## How single layers compare: mean nearest-neighbour distance, ionisation energy, electron affinity and minimum direct gap

Here are 15 single layers with their mean nearest-neighbour distance, ionisation energy, electron affinity and minimum direct gap. None of these numbers were measured. They come from revPBE calculations run in GPAW.

| crystal | mean nearest-neighbour distance (Å) | ionisation energy (eV) | electron affinity (eV) | minimum direct gap (eV) |
|---|---|---|---|---|
| Sb2Te3 | 3.07 | 4.980 | 4.331 | 0.930 |
| WMoTe4 | 2.74 | 4.703 | 3.679 | 1.024 |
| WMoSe4 | 2.55 | 5.130 | 3.720 | 1.410 |
| ZrSe2 | 2.72 | 5.600 | 5.019 | 1.167 |
| Bi2Te2Se | 3.09 | 5.436 | 4.551 | 1.206 |
| Bi2Te3 | 3.14 | 5.396 | 4.469 | 1.228 |
| Sc2Te2Se | 2.86 | 5.303 | 4.785 | 1.136 |
| ZnAl2Se4 | 2.43 | 4.723 | 3.668 | 1.204 |
| PtSe2 | 2.54 | 5.650 | 4.286 | 1.481 |
| ZrSnS4 | 2.58 | 6.567 | 6.184 | 0.890 |
| WO2 | 2.06 | 6.247 | 4.880 | 1.878 |
| TiS2 | 2.44 | 5.786 | 5.638 | 0.488 |
| SnSe | 2.74 | 4.398 | 3.282 | 1.144 |
| HfSe2 | 2.70 | 5.568 | 4.827 | 1.552 |
| ZnAl2S4 | 2.29 | 5.125 | 3.368 | 1.922 |

Crystals with a larger electron affinity mostly have a higher ionisation energy as well. The rule is not strict, though. Sc2Te2Se and PtSe2 go against the trend. The electron affinity is 4.785 eV for Sc2Te2Se and 4.286 eV for PtSe2. But the ionisation energy is 5.303 eV for Sc2Te2Se and 5.650 eV for PtSe2, so it is lower for Sc2Te2Se. Split the table in two. The 3 crystals that contain sulfur average 5.826 eV in ionisation energy, the rest 5.261 eV.